**Formation energy and volume per atom of crystals of space group P2**

Here we look at 12 crystals of space group P2. Their formation energy and volume per atom were calculated in SevenNet 0.13.0 with SevenNet-l3i5, and the table below shows the results. The mean atomic mass in the table is not a result of the calculations, since it follows directly from the chemical formula.

```json
[
  {"crystal": "HfSiGeS6", "formation energy (eV/atom)": -0.565, "mean atomic mass (u)": 52.40, "volume per atom (Å³)": 33.42},
  {"crystal": "ZnCd5SeS5", "formation energy (eV/atom)": -0.665, "mean atomic mass (u)": 72.23, "volume per atom (Å³)": 25.67},
  {"crystal": "ZrSiSnO6", "formation energy (eV/atom)": -2.385, "mean atomic mass (u)": 37.11, "volume per atom (Å³)": 20.89},
  {"crystal": "ZrHfTi2S8", "formation energy (eV/atom)": -1.289, "mean atomic mass (u)": 51.83, "volume per atom (Å³)": 20.78},
  {"crystal": "ZrSiGeO6", "formation energy (eV/atom)": -2.493, "mean atomic mass (u)": 31.99, "volume per atom (Å³)": 18.73},
  {"crystal": "HfSiGeO6", "formation energy (eV/atom)": -2.556, "mean atomic mass (u)": 41.69, "volume per atom (Å³)": 18.33},
  {"crystal": "TiSiGeO6", "formation energy (eV/atom)": -2.458, "mean atomic mass (u)": 27.18, "volume per atom (Å³)": 17.03},
  {"crystal": "TaNbVSi6", "formation energy (eV/atom)": -0.476, "mean atomic mass (u)": 54.81, "volume per atom (Å³)": 14.17},
  {"crystal": "LaYTa2O8", "formation energy (eV/atom)": -3.246, "mean atomic mass (u)": 59.81, "volume per atom (Å³)": 13.40},
  {"crystal": "ZrHfTiGeO8", "formation energy (eV/atom)": -2.833, "mean atomic mass (u)": 43.18, "volume per atom (Å³)": 12.87},
  {"crystal": "Lu2TaNbO8", "formation energy (eV/atom)": -3.197, "mean atomic mass (u)": 62.65, "volume per atom (Å³)": 12.13},
  {"crystal": "Sc2TaNbO8", "formation energy (eV/atom)": -3.098, "mean atomic mass (u)": 40.98, "volume per atom (Å³)": 12.04}
]
```

As a rule, though not without exceptions, the crystals whose formation energy is higher are also those whose volume per atom is larger. Not every pair follows the trend. Compare TaNbVSi6 and ZrSiSnO6: the formation energy is -0.476 eV/atom for TaNbVSi6 and -2.385 eV/atom for ZrSiSnO6, while the volume per atom is 14.17 Å³ and 20.89 Å³, so here the volume per atom is smaller for the crystal whose formation energy is higher. The volume per atom ranges from 12.04 Å³ for Sc2TaNbO8 up to 33.42 Å³ for HfSiGeS6.

Calculations of this kind do not show whether all of these crystals can actually be made, and some of them exist only on paper.